For 10 crystals of space group C2 we calculated the electronic permittivity and static permittivity with r2SCAN, using the unnamed plane-wave code, and the results are collected in the table below. The mean atomic mass needs no calculation, as it follows from the formula alone.

```json
[
  {"crystal": "Zn2Si2As3P", "mean atomic mass (u)": 55.33, "electronic relative permittivity": 10.587, "static relative permittivity": 12.3},
  {"crystal": "Mg2Ge2AsP3", "mean atomic mass (u)": 45.21, "electronic relative permittivity": 8.763, "static relative permittivity": 11.0},
  {"crystal": "Be2Cd2Te3Se", "mean atomic mass (u)": 88.08, "electronic relative permittivity": 7.136, "static relative permittivity": 10.1},
  {"crystal": "InPSe2S2", "mean atomic mass (u)": 61.31, "electronic relative permittivity": 5.684, "static relative permittivity": 9.0},
  {"crystal": "Ge2SeS3", "mean atomic mass (u)": 53.40, "electronic relative permittivity": 5.603, "static relative permittivity": 8.3},
  {"crystal": "Al2Ag2SeS3", "mean atomic mass (u)": 55.61, "electronic relative permittivity": 5.474, "static relative permittivity": 7.9},
  {"crystal": "Sn2SeS3", "mean atomic mass (u)": 68.76, "electronic relative permittivity": 5.310, "static relative permittivity": 8.8},
  {"crystal": "Ge3SnS8", "mean atomic mass (u)": 49.42, "electronic relative permittivity": 5.254, "static relative permittivity": 8.2},
  {"crystal": "Ge3SnO8", "mean atomic mass (u)": 38.72, "electronic relative permittivity": 2.926, "static relative permittivity": 5.7},
  {"crystal": "Ga3AsP2O12", "mean atomic mass (u)": 29.89, "electronic relative permittivity": 2.703, "static relative permittivity": 5.7}
]
```

Of all the crystals listed, Zn2Si2As3P has the highest electronic permittivity (10.587) and Ga3AsP2O12 the lowest (2.703). As a rule, though not in every case, the crystals with a higher electronic permittivity are also those with a higher static permittivity.

Ge2SeS3 and Sn2SeS3 go against this tendency: with an electronic permittivity of 5.603, Ge2SeS3 exceeds Sn2SeS3 (5.310) in this respect, yet its static permittivity, 8.3, is lower than that of Sn2SeS3, 8.8. The mean electronic permittivity is 4.497 among the 3 crystals that contain tin and 6.564 among those that do not.